For 18 crystals that contain chlorine, the table gives the band gaps as calculated with SCAN in VASP 6.6.1. The geometries come from an earlier relaxation with PBEsol. Unlike the other columns, the mean atomic mass is fixed by the chemical formula.

| crystal | structure | mean atomic mass (u) | band gap (eV) |
|---|---|---|---|
| Cs2GaCuCl6 | Fm-3m | 61 | 0.000 |
| Na2AlAuCl6 | P4/mmm | 48 | 0.000 |
| MgCdAsCl | P3m1 | 62 | 0.000 |
| K2MoCl6 | Fm-3m | 43 | 0.000 |
| RbSn2PCl6 | P4/mmm | 57 | 0.000 |
| Cs2CrCl4 | I4/mmm | 66 | 0.000 |
| Rb2Sn2BrCl5 | Cmmm | 67 | 0.872 |
| FeCl3 | ReO3 type | 41 | 1.058 |
| LiInAsCl | R3m | 58 | 1.205 |
| Na4BN2Cl | P4/mmm | 21 | 1.280 |
| Cs2AgSbCl6 | Fm-3m | 71 | 1.442 |
| AgH2ClO | Cmcm | 32 | 2.105 |
| GaCl3 | R-3c | 44 | 2.268 |
| Li4BN2Cl | P4/mmm | 13 | 2.602 |
| Cs2GaTlCl6 | Fm-3m | 75 | 2.624 |
| Rb4ICl3 | Pm-3m | 72 | 4.945 |
| K2BrCl | R-3m | 48 | 5.267 |
| NaCl | rock salt | 29 | 5.974 |

Between the band gap and the mean atomic mass there is no clear relation in this data.